## Calculated values: Debye temperature, elastic constant C12, maximum zone-centre phonon frequency without LO shift and elastic constant C33 of crystals that contain sodium

For 17 crystals that contain sodium, the table gives the Debye temperature, elastic constant C12, maximum zone-centre phonon frequency without LO shift and elastic constant C33 as calculated with MACE-MPA-0 in MACE.

```
crystal              elastic Debye temperature (K)  C12 (GPa)  max. phonon at Γ, no LO shift (cm⁻¹)  C33 (GPa)
Na3TaH6O7 (R3)                               365.3       21.2                                  3177       86.9
NaCdSi (P4/nmm)                              224.6       13.1                                   204       52.5
NaBiO3 (R3c)                                 351.7       63.1                                   648      114.4
Na3PH6O7 (R3)                                456.4       27.6                                  3148       92.6
NaPb (P4/mmm)                                145.1       16.6                                   149       27.8
Na3AsH6O7 (R3)                               439.9       24.7                                  3155       91.6
NaNdBiI (P4/mmm)                             168.1       36.0                                   135       63.2
KNaTaNbO6 (R3)                               362.4       83.8                                   768       72.3
NaLiIr2O6 (R3)                               410.2      117.2                                   635      167.4
Na5Ag3O4 (I4/mmm)                            320.2       18.1                                   521      193.4
Na4PtO4 (I4/m)                               265.5       17.9                                   589      111.6
Cs2K3NaTeO2 (P-4m2)                          163.0        6.9                                   434       31.2
NaSbTeSe (R3m)                               184.5       22.1                                   177       39.1
NaLuO2 (I4_1/amd)                            420.1       99.3                                   428      110.6
NaSrGa6 (P4/mmm)                             225.4       21.7                                   220       51.1
KNa2PS4 (I-42m)                              246.1       13.0                                   498       28.3
Na2CdSnO4 (P-6m2)                            297.2       89.3                                   613       80.3
```

In general, the maximum zone-centre phonon frequency without LO shift is higher for crystals whose Debye temperature is higher. One exception is NaLuO2, whose Debye temperature (420.1 K) is higher than that of Na2CdSnO4 (297.2 K) while its maximum zone-centre phonon frequency without LO shift (428 cm⁻¹) is lower than that of Na2CdSnO4 (613 cm⁻¹). Nearly equal Debye temperature does not imply similar maximum zone-centre phonon frequency without LO shift: Na3TaH6O7 and KNaTaNbO6 have 365.3 K and 362.4 K, but 3177 cm⁻¹ and 768 cm⁻¹. The 11 crystals that contain oxygen have a mean Debye temperature of 350.2 K, the others one of 199.0 K. In the table, the highest Debye temperature belongs to Na3PH6O7 (456.4 K) and the lowest Debye temperature to NaPb (145.1 K).

Calculations of this kind do not establish that each of these crystals can be prepared, and some are purely hypothetical.